## Films with (110) faces: calculated density of states near the Fermi level and surface energy

This table contains 10 films with (110) faces. Their density of states near the Fermi level and surface energy were computed in FLEUR with PBEsol.

```
crystal,crystal structure,film,DOS within 0.2 eV of the Fermi level (states/eV per atom),surface energy (J/m²)
Mo(110),bcc,11.1 Å,0.819,3.2
CoNiRu2(110),Pmmm,8.4 Å,1.380,2.5
TaNb3(110),Fm-3m,6.9 Å,1.333,2.4
PdRh(110),P4/mmm,11.5 Å,1.856,2.3
YAl(110),CsCl type,7.6 Å,1.098,1.3
Al(110),fcc,5.6 Å,0.438,1.1
Sc2ZnPb(110),P4/mmm,7.4 Å,1.003,1.0
MgAu(110),CsCl type,4.6 Å,0.464,1.0
In6Sn(110),C2/m,9.7 Å,0.416,0.5
PbBi(110),P4/mmm,7.3 Å,0.573,0.5
```

A tendency is seen for the surface energy to rise with the density of states near the Fermi level: a higher density of states near the Fermi level mostly goes with a higher surface energy. An exception is found in PdRh(110) and Mo(110): the density of states near the Fermi level of PdRh(110) is higher (1.856 states/eV per atom against 0.819 states/eV per atom), yet its surface energy is lower (2.3 J/m² against 3.2 J/m²). PbBi(110) and Al(110) also depart from the tendency. Although a higher density of states near the Fermi level is obtained for PbBi(110) (0.573 states/eV per atom, compared with 0.438 states/eV per atom for Al(110)), its surface energy of 0.5 J/m² is lower than the 1.1 J/m² found for Al(110). For PdRh(110) a density of states near the Fermi level of 1.856 states/eV per atom was obtained, the highest in the set, and for In6Sn(110) one of 0.416 states/eV per atom, the lowest.